Listed below are 10 crystals that contain strontium with their bulk modulus and volume per atom, all calculated with PBE in CP2K 2026.2.

```
crystal	bulk modulus (GPa)	volume per atom (Å³)
SrTiO3 (cubic perovskite)	169.1	12.3
Sr2ScTaO6 (C2/m)	150.0	13.4
SrLi3GaTe4 (P-43m)	30.2	31.8
BaSrHf2O6 (Fm-3m)	158.6	14.4
SrSi2 (P4_332)	60.1	23.4
SrCaAsBr (P4/mmm)	35.9	30.1
Sr2SeS (P4/mmm)	43.9	29.7
Sr6BiAsN2 (Fm-3m)	45.1	28.1
SrSi2 (P4_132)	60.1	23.4
SrSi2 (I4_1/amd)	54.7	22.9
```

Values of bulk modulus range from 30.2 GPa for SrLi3GaTe4 up to 169.1 GPa for SrTiO3. In general, a larger volume per atom goes with a lower bulk modulus in this table. SrSi2 (P4_332) and SrSi2 (I4_1/amd) run against this tendency: SrSi2 (P4_332) has the larger volume per atom of the two (23.4 Å³ against 22.9 Å³), yet its bulk modulus is higher (60.1 GPa against 54.7 GPa). Mean bulk modulus: 159.2 GPa for the 3 crystals that contain oxygen, 47.1 GPa for the others.